This table collects calculated values of mean nearest-neighbour distance and surface energy for 16 films that contain titanium. The calculations used PET-MAD-S 1.6 as implemented in UPET.

| crystal | crystal structure | film | mean nearest-neighbour distance (Å) | surface energy (J/m²) |
|---|---|---|---|---|
| TiAs2(010) | Pnnm | 16.4 Å | 2.572 | 0.92 |
| HfTiSi2Ge2(110) | F222 | 4.4 Å | 2.546 | 1.19 |
| TiPtSi2(100) | Pmn2_1 | 6.0 Å | 2.493 | 1.32 |
| TiGe2(100) | Fddd | 3.7 Å | 2.515 | 1.43 |
| TiTaS2(100) | Imm2 | 8.2 Å | 2.454 | 1.48 |
| Ti3Sn(001) | Cmcm | 9.4 Å | 2.814 | 1.69 |
| TiAl2(001) | I4_1/amd | 6.0 Å | 2.735 | 1.71 |
| Ti2AlGa(110) | Pmmm | 9.3 Å | 2.780 | 1.84 |
| Ti4PdSi(11-20) | P-6m2 | 6.7 Å | 2.526 | 1.89 |
| TiMoSi2(100) | Pmn2_1 | 7.9 Å | 2.428 | 1.91 |
| TiSi(010) | Pnma | 7.2 Å | 2.451 | 2.05 |
| Zr2HfTiO8(010) | Cmmm | 3.4 Å | 1.988 | 2.07 |
| TiTaSi4(010) | Amm2 | 5.3 Å | 2.474 | 2.23 |
| HfTi2N3(10-10) | P-3m1 | 8.0 Å | 2.033 | 2.84 |
| TiCoSi(010) | Pnma | 7.3 Å | 2.306 | 2.90 |
| TiB(010) | Pnma | 7.6 Å | 2.016 | 3.27 |

Crystals with a higher surface energy tend to have a smaller mean nearest-neighbour distance. One exception is Ti2AlGa(110). Its surface energy of 1.84 J/m² exceeds the 1.32 J/m² of TiPtSi2(100), but its mean nearest-neighbour distance (2.780 Å) is larger than that of TiPtSi2(100) (2.493 Å). The comparison of Ti3Sn(001) and HfTiSi2Ge2(110) likewise runs against the tendency. Ti3Sn(001) has a surface energy of 1.69 J/m², which is higher than the 1.19 J/m² of HfTiSi2Ge2(110). Its mean nearest-neighbour distance of 2.814 Å is nevertheless larger than the 2.546 Å of HfTiSi2Ge2(110). Among these crystals, Ti3Sn(001) reaches the largest mean nearest-neighbour distance. The crystal with the smallest mean nearest-neighbour distance is Zr2HfTiO8(010).